### How crystals that contain indium differ in volume per atom and Fermi velocity

None of the values below were measured. The volume per atom and Fermi velocity of these 8 crystals that contain indium were calculated with PBE in SIESTA.

| crystal | volume per atom (Å³) | mean Fermi velocity (×10⁵ m/s) |
|---|---|---|
| Mg3In (Cu3Au type) | 22.961 | 10.668 |
| InNi2Ge (Heusler) | 14.461 | 5.716 |
| AlIn3 (P-6m2) | 25.597 | 10.848 |
| InN (WC type) | 13.936 | 3.935 |
| ZnInNiAs (P3m1) | 18.118 | 6.533 |
| GaInAs2 (R-3m) | 22.193 | 7.454 |
| Al2In (CdI2 type) | 20.417 | 13.002 |
| TiIn (R-3m) | 20.204 | 2.722 |

Looking at volume per atom alone, AlIn3 leads with 25.597 Å³, and InN trails with 13.936 Å³. Where the volume per atom is larger, the Fermi velocity is mostly higher too. Not every pair fits. With a volume per atom of 22.961 Å³, Mg3In is ahead of Al2In at 20.417 Å³, but its Fermi velocity of 10.668 ×10⁵ m/s is lower than the 13.002 ×10⁵ m/s of Al2In. Also at odds with the tendency are TiIn and InNi2Ge. Of the two, TiIn has the larger volume per atom, at 20.204 Å³ against 14.461 Å³ for InNi2Ge, and yet its Fermi velocity of 2.722 ×10⁵ m/s is lower than the 5.716 ×10⁵ m/s of InNi2Ge. With a volume per atom of 20.417 Å³ against 20.204 Å³, Al2In and TiIn are close in that respect. Their Fermi velocities are not, at 13.002 ×10⁵ m/s and 2.722 ×10⁵ m/s.

Volumes from PBE usually come out slightly larger than measured ones, so its densities run slightly too low.